**Calculated transverse speed of sound, estimated Vickers hardness and elastic constant C12 for crystals that contain phosphorus**

Each row is one of 12 crystals that contain phosphorus. The columns give the transverse speed of sound, estimated Vickers hardness and elastic constant C12. These are calculated values, obtained with PET-OMat-S in UPET.

| crystal | structure | transverse speed of sound (km/s) | estimated Vickers hardness (GPa) | C12 (GPa) |
|---|---|---|---|---|
| In4Sb2AsP | R3m | 2.0 | 3.0 | 29.44 |
| AlIn4Sb2P3 | R3m | 2.2 | 3.6 | 31.20 |
| In3As2P | I-4m2 | 2.3 | 4.2 | 20.44 |
| AlIn4As3P2 | R3m | 2.5 | 4.4 | 34.80 |
| Al5Sb4P | R3m | 2.8 | 4.4 | 33.80 |
| GaIn3P4 | P-43m | 2.7 | 5.1 | 47.78 |
| Ga5SbAs2P2 | I-4m2 | 2.8 | 5.8 | 21.32 |
| Ga3As2P | I-4m2 | 2.9 | 6.1 | 21.14 |
| Ga2AsP | R3m | 3.1 | 6.5 | 37.86 |
| GaP | zinc blende | 3.5 | 7.5 | 51.54 |
| Al2BAs2P | P3m1 | 3.8 | 7.6 | 45.60 |
| AlB2AsP2 | I-4m2 | 4.9 | 12.4 | 36.82 |

The estimated Vickers hardness is highest for AlB2AsP2 and lowest for In4Sb2AsP. The values are 12.4 GPa and 3.0 GPa. As a rule of thumb, a higher transverse speed of sound comes with a higher estimated Vickers hardness in this table. Some crystals do not follow it. Al5Sb4P is an exception. Its transverse speed of sound is higher than that of GaIn3P4 (2.8 km/s against 2.7 km/s). Yet its estimated Vickers hardness is lower: 4.4 GPa against 5.1 GPa. Of the crystals listed, 5 contain indium. On average their estimated Vickers hardness is 4.1 GPa. The other crystals average 7.2 GPa.